This page collects the calculated maximum shift of a host atom, defect formation energy and gap between filled and empty levels of 8 tantalum interstitials, obtained with PBEsol in VASP.

```
crystal     crystal structure                             defect  max. shift of a host atom (Å)  defect formation energy (eV)  gap between filled and empty levels (eV)
YTaO4                    P2/c  Ta interstitial, cell of 25 atoms                           0.26                          4.37                                     0.000
BaLi2Ta2O7             I4/mmm  Ta interstitial, cell of 25 atoms                           2.52                          2.33                                     0.000
Ba2LaTaO6                C2/m  Ta interstitial, cell of 31 atoms                           0.68                          7.19                                     0.000
LuScTa2O8                  P2  Ta interstitial, cell of 25 atoms                           0.34                          3.95                                     0.037
LaLuTa2O8                  C2  Ta interstitial, cell of 25 atoms                           0.33                          4.55                                     0.055
LaYTa2O8                   P2  Ta interstitial, cell of 25 atoms                           0.31                          4.31                                     0.071
LiTaO3                    R-3  Ta interstitial, cell of 41 atoms                           2.00                          3.48                                     0.080
LuYTa2O8                   C2  Ta interstitial, cell of 25 atoms                           0.29                          4.55                                     0.144
```

There is no clear link between gap between filled and empty levels and maximum shift of a host atom here. The energies given are for neutral defects whose atoms are exchanged with the pure elements.